Each row gives one of 9 titanium vacancies in crystals that contain silicon. The columns hold the defect formation energy and outward shift of the neighbours, as calculated with r2SCAN in the unnamed plane-wave code.

```
crystal    crystal structure                                      defect  defect formation energy (eV)  mean outward shift of neighbours (Å)
Ti2SiGeO8               Immm                Ti vacancy, cell of 35 atoms                          15.1                                  0.11
TiSiC2                    Cm  Ti vacancy (site 5 of 5), cell of 39 atoms                           5.7                                  0.38
ZrTi3Si4                  Pm  Ti vacancy (site 3 of 3), cell of 31 atoms                           3.6                                 -0.04
ZrTiSi2               Pmc2_1                Ti vacancy, cell of 31 atoms                           3.5                                 -0.02
HfTi7Si8                  Pm  Ti vacancy (site 2 of 7), cell of 31 atoms                           3.4                                 -0.06
LuTiSi                P4/nmm                Ti vacancy, cell of 23 atoms                           2.7                                 -0.03
TiVSi2                  Pmmm                Ti vacancy, cell of 31 atoms                           2.2                                 -0.08
TiNbSiGe                  Cm                Ti vacancy, cell of 31 atoms                           2.2                                 -0.08
Ti8Si7Ge                Pmmm  Ti vacancy (site 2 of 4), cell of 31 atoms                           1.6                                 -0.05
```

A higher defect formation energy usually goes with a larger outward shift of the neighbours here. This is a tendency, not a strict rule. The Ti vacancy in TiVSi2 has a higher defect formation energy than the Ti vacancy in Ti8Si7Ge, at 2.2 eV against 1.6 eV. Yet its outward shift of the neighbours is smaller, at -0.08 Å against -0.05 Å.